## Crystals of space group Pmn2_1 that contain carbon: density and lattice parameter c from calculation

Using Quantum ESPRESSO 7.5, the density and lattice parameter c of the 6 crystals of space group Pmn2_1 that contain carbon collected in this table were computed with PBE. No calculation is involved in the mean atomic mass, which follows from the composition given by the formula.

<table>
<tr><th>crystal</th><th>density (g/cm³)</th><th>c (Å)</th><th>mean atomic mass (u)</th></tr>
<tr><td>Co2W2CS</td><td>12.70</td><td>6.76</td><td>88.27</td></tr>
<tr><td>Ni2W2CS</td><td>12.09</td><td>7.04</td><td>88.19</td></tr>
<tr><td>Nb4CN3</td><td>8.16</td><td>5.21</td><td>53.21</td></tr>
<tr><td>Co2SeC</td><td>7.23</td><td>5.36</td><td>52.21</td></tr>
<tr><td>RuCS</td><td>6.75</td><td>4.59</td><td>48.38</td></tr>
<tr><td>Si2GeC</td><td>3.87</td><td>4.90</td><td>35.20</td></tr>
</table>

With 7.04 Å, Ni2W2CS shows the largest lattice parameter c in the table, while the smallest lattice parameter c, 4.59 Å, belongs to RuCS. Crystals with a larger lattice parameter c tend to have a higher density as well. Compared with Co2W2CS, Ni2W2CS has a larger lattice parameter c (7.04 Å vs. 6.76 Å) and still a lower density (12.09 g/cm³ vs. 12.70 g/cm³), contrary to the trend. Averaged over the 3 entries that contain sulfur, the lattice parameter c is 6.13 Å, whereas the remaining crystals average 5.16 Å.